This table covers 10 crystals of space group R-3. The columns give formation energy, band gap, density and volume per atom, calculated with PBE in SIESTA 5.4.2.

```json
[
  {"crystal": "Li2MgC2O6", "formation energy (eV/atom)": -1.9698, "band gap (eV)": 4.372, "density (g/cm³)": 2.5, "volume per atom (Å³)": 9.446},
  {"crystal": "LiNbF6", "formation energy (eV/atom)": -3.2434, "band gap (eV)": 5.288, "density (g/cm³)": 3.1, "volume per atom (Å³)": 14.357},
  {"crystal": "LiCuPO4", "formation energy (eV/atom)": -1.7148, "band gap (eV)": 0.000, "density (g/cm³)": 3.4, "volume per atom (Å³)": 11.633},
  {"crystal": "Sc2O3", "formation energy (eV/atom)": -3.5679, "band gap (eV)": 4.071, "density (g/cm³)": 3.6, "volume per atom (Å³)": 12.557},
  {"crystal": "NaNbO3", "formation energy (eV/atom)": -2.5610, "band gap (eV)": 4.002, "density (g/cm³)": 4.1, "volume per atom (Å³)": 13.333},
  {"crystal": "Na2MoSnO6", "formation energy (eV/atom)": -1.7953, "band gap (eV)": 1.879, "density (g/cm³)": 4.8, "volume per atom (Å³)": 12.251},
  {"crystal": "Y2AlGaO6", "formation energy (eV/atom)": -3.0146, "band gap (eV)": 4.544, "density (g/cm³)": 5.6, "volume per atom (Å³)": 10.958},
  {"crystal": "Na2TaNbO6", "formation energy (eV/atom)": -2.6451, "band gap (eV)": 2.126, "density (g/cm³)": 5.6, "volume per atom (Å³)": 12.225},
  {"crystal": "La2ZnNiSe6", "formation energy (eV/atom)": -1.0875, "band gap (eV)": 0.000, "density (g/cm³)": 6.1, "volume per atom (Å³)": 23.649},
  {"crystal": "Cd2SiGeO6", "formation energy (eV/atom)": -1.5810, "band gap (eV)": 1.275, "density (g/cm³)": 6.8, "volume per atom (Å³)": 10.281}
]
```

The volume per atom and the formation energy show no clear relation in this table. With PBE, calculated volumes usually exceed measured ones slightly. The densities come out slightly low.